The density and density of states near the Fermi level of the 10 crystals of space group Pm in the following table are calculated values, obtained with RPBE as implemented in SIESTA. The mean atomic mass needs no calculation of the crystal and is obtained from the formula alone.

| crystal | density (g/cm³) | DOS within 0.2 eV of the Fermi level (states/eV per atom) | mean atomic mass (u) |
|---|---|---|---|
| Ti3PdSi4 | 4.90 | 0.70 | 45.3 |
| PtIrSi | 15.42 | 0.60 | 138.5 |
| Ti3NiSi4 | 4.49 | 0.60 | 39.3 |
| ZrTa3Si4 | 9.60 | 0.53 | 93.3 |
| CoPd4PtSi3 | 9.79 | 0.44 | 84.9 |
| ZrTi3Si4 | 4.50 | 0.33 | 43.4 |
| ZrTiSiGe | 5.68 | 0.30 | 60.0 |
| NiPd4PtSi3 | 9.76 | 0.26 | 84.9 |
| NiPtSi | 11.63 | 0.26 | 94.0 |
| PdPtSi | 12.22 | 0.21 | 109.9 |

The density is highest for PtIrSi, at 15.42 g/cm³, and lowest for Ti3NiSi4, at 4.49 g/cm³. In general, a higher density goes along with a higher mean atomic mass in this set. The tendency does not hold for every pair. CoPd4PtSi3 has the higher density (9.79 g/cm³ against 9.60 g/cm³ for ZrTa3Si4), yet its mean atomic mass of 84.9 u is lower than that of ZrTa3Si4, at 93.3 u. Taken separately, the 4 crystals that contain titanium average 4.89 g/cm³ in density, and the rest average 11.40 g/cm³. These results say nothing about whether each of the crystals can be made, and several exist only on paper.